The following table collects calculated distance to the site's neighbours and change in volume per atom for 15 point defects in crystals that contain indium. We obtain them with PBEsol in VASP.

```
crystal     crystal structure                      defect  mean distance to neighbours (Å)  change in volume (%)
InAlN2                     Cm                     12.5% O                           2.0884                  1.03
ScInCu2               Heusler  Pt-doped, cell of 32 atoms                           2.7707                  0.81
Al2GaIn3P6               P3m1                    16.7% Sn                           2.7971                  4.54
In2Pt            antifluorite                    12.5% Mg                           2.7527                 -0.85
GaInP2                     Cm  Fe-doped, cell of 32 atoms                           2.2868                 -0.70
ZnIn2S4              I4_1/amd  Ga-doped, cell of 28 atoms                           2.3505                  0.90
Al3Ga3InP7                 Cm                    16.7% Ge                           2.3787                  0.14
La3InC                  Pm-3m                       25% S                           2.7772                  4.65
AlGaIn2Sb4               Pmm2  Zn-doped, cell of 32 atoms                           2.6296                 -0.43
GaIn7Sb8                P-4m2                    12.5% Ge                           2.6168                 -2.69
InSb              zinc blende  Ti-doped, cell of 32 atoms                           2.6961                 -0.76
In3AsP2                  Pmm2  Sn-doped, cell of 24 atoms                           2.7457                  2.69
In5SbP4                 I-4m2                     12.5% S                           2.6354                  1.44
ScZnInO4                  R3m  Au-doped, cell of 28 atoms                           2.2151                  1.95
ScInN2                   P2/m                    8.33% Se                           2.5365                  6.29
```

Knowing the distance to the site's neighbours of a crystal in this table tells us little about its change in volume per atom.